## Calculated distance to the site's neighbours, substitution energy and change in volume per atom of point defects in crystals that contain phosphorus

The following table holds calculated distance to the site's neighbours, substitution energy and change in volume per atom for 8 point defects in crystals that contain phosphorus. We run all calculations with PBE in VASP 6.6.1.

```
crystal  crystal structure                                                                defect  mean distance to neighbours (Å)  substitution energy (eV)  change in volume (%)
Ga4P3N               P-43m                                            Si-doped, cell of 32 atoms                             2.42                       0.3                  3.74
BaAl2P2           P6_3/mmc                                            As-doped, cell of 30 atoms                             2.56                       0.1                  0.77
CoP3                  Im-3                                            Ni-doped, cell of 32 atoms                             2.27                       1.0                  0.52
Ga3SbP2               P3m1                                            Ge-doped, cell of 36 atoms                             2.46                       1.0                  0.23
TaP                WC type  Mo-doped, −1.2% biaxial strain in the (0001) plane, cell of 36 atoms                             2.51                       0.5                 −0.44
ZnSnAsP               Pmm2                                            Cu-doped, cell of 32 atoms                             2.35                       0.8                 −0.99
In2PN                 P3m1                                            Zn-doped, cell of 36 atoms                             2.29                       0.6                 −1.56
Al4AsP3              P-4m2    C-doped, +1.5% biaxial strain in the (001) plane, cell of 32 atoms                             2.03                       2.8                 −2.27
```

Most crystals that have a higher substitution energy show a smaller distance to the site's neighbours. Compare Ge-doped Ga3SbP2 with Zn-doped In2PN: Ge-doped Ga3SbP2 has the higher substitution energy, 1.0 eV against 0.6 eV, while its distance to the site's neighbours of 2.46 Å is larger than the 2.29 Å of Zn-doped In2PN.

The defect energies assume neutral defects and atoms exchanged with the pure elements.